### Mean nearest-neighbour distance and surface energy in a set of films with (110) faces

For 12 films with (110) faces we calculated the mean nearest-neighbour distance and surface energy with PET-OMat-S, using UPET, and the results are collected in the following table.

```
crystal       crystal structure    film  mean nearest-neighbour distance (Å)  surface energy (J/m²)
BeSe(110)           zinc blende   9.2 Å                                2.197                    0.5
HfRu(110)             CsCl type   9.1 Å                                2.736                    2.2
CdSe(110)           zinc blende   8.7 Å                                2.633                    0.3
Zn2NiPt(110)               Pmmm  10.7 Å                                2.559                    1.3
Fe(110)                     bcc   9.9 Å                                2.455                    2.6
Si4C(110)                  C2/m   4.8 Å                                2.041                    0.9
Ti2AlGa(110)               Pmmm   9.2 Å                                2.757                    1.5
GaAs(110)           zinc blende   4.1 Å                                2.426                    0.4
ZrN(110)              rock salt   4.8 Å                                2.227                    2.4
YInAg(110)                 I4mm   9.9 Å                                2.999                    0.7
TiN(110)              rock salt  10.5 Å                                2.057                    2.7
HfPdBi(110)                I4mm   9.6 Å                                2.786                    0.9
```

TiN(110) has the highest surface energy here, 2.7 J/m², while CdSe(110) has the lowest surface energy, 0.3 J/m². For these crystals, the surface energy and the mean nearest-neighbour distance seem to vary independently of each other.